Table of Debye temperature, maximum zone-centre phonon frequency without LO shift and density for crystals that contain titanium

For 12 crystals that contain titanium, the Debye temperature, maximum zone-centre phonon frequency without LO shift and density were calculated with SevenNet-l3i5 using SevenNet, and the results are collected in the following table.

```
crystal        structure  elastic Debye temperature (K)  max. phonon at Γ, no LO shift (cm⁻¹)  density (g/cm³)
TiMnGa2             Cmmm                          329.7                                 274.1            6.984
TiCo6W             P-6m2                          393.6                                 275.0           10.445
TiNiGe      half-Heusler                          385.0                                 284.7            6.686
TiTaW2Si4           Pmm2                          316.0                                 366.0            9.793
HfTiW2Si4           Pmm2                          302.8                                 386.1            9.318
Ti3MoSi4              Pm                          527.1                                 450.1            4.957
Ti6NO              P-31c                          513.9                                 487.7            4.734
Zr2HfTiN4          I-4m2                          575.5                                 532.5            8.365
Zr3HfTi2N6         P-3m1                          594.3                                 577.5            7.736
ZrTiNb2N4           P4mm                          551.6                                 621.6            7.179
Ba2TiTaO6          Fm-3m                          457.2                                 660.9            7.246
Mg2TiGeO6           C2/m                          536.8                                 680.2            4.520
```

The Debye temperature ranges from 302.8 K for HfTiW2Si4 to 594.3 K for Zr3HfTi2N6. In general, the maximum zone-centre phonon frequency without LO shift is higher where the Debye temperature is higher, with some exceptions. Not every pair follows this rule. With 393.6 K against 302.8 K, TiCo6W has a higher Debye temperature than HfTiW2Si4, but its maximum zone-centre phonon frequency without LO shift is lower: 275.0 cm⁻¹ compared with 386.1 cm⁻¹. Likewise, Zr2HfTiN4 has a higher Debye temperature than Ba2TiTaO6 (575.5 K and 457.2 K, respectively), and yet its maximum zone-centre phonon frequency without LO shift is lower, with 532.5 cm⁻¹ compared with 660.9 cm⁻¹.